Computed maximum atomic spin moments for crystals that contain silicon

The table below lists the maximum atomic spin moments of 13 crystals that contain silicon, calculated with PBE in FLEUR MaX-R8.1. The crystal structures used in these calculations had previously been relaxed with PBEsol. Unlike the other columns, the mean atomic mass is obtained from the formula rather than from the calculations.

| crystal | max. spin moment of an atom (μB) | mean atomic mass (u) |
|---|---|---|
| MnFe4SiB2 (I4/mcm) | 2.043 | 41 |
| Co6Si5Ge (Pmm2) | 0.404 | 47 |
| Fe13Si3 (Pm-3m) | 2.430 | 51 |
| Co4SiGe (Pmc2_1) | 0.470 | 56 |
| Mn3Ga2Co6Si (I4/mmm) | 2.734 | 57 |
| ZrIrMo2Si4 (Pm) | 0.334 | 73 |
| EuPd2Si2 (I4/mmm) | 6.578 | 84 |
| Co2Pt2SiGe (P-6m2) | 0.969 | 101 |
| NbIr2MoSi2 (Pmc2_1) | 0.398 | 105 |
| Er2ZnSi (P4/mmm) | 2.428 | 107 |
| MnW2Si (Heusler) | 1.793 | 113 |
| CoPt5Si2Ge (Pm) | 0.540 | 129 |
| FePt6Si (P4/mmm) | 3.353 | 157 |

With 6.578 μB, the maximum atomic spin moment of EuPd2Si2 is the largest in the table. That of ZrIrMo2Si4, 0.334 μB, is the smallest. Within this set, the mean atomic mass does not follow the maximum atomic spin moment in any clear way. Fe13Si3 and Er2ZnSi have nearly the same maximum atomic spin moment, 2.430 μB and 2.428 μB, but clearly different values of mean atomic mass, 51 u and 107 u.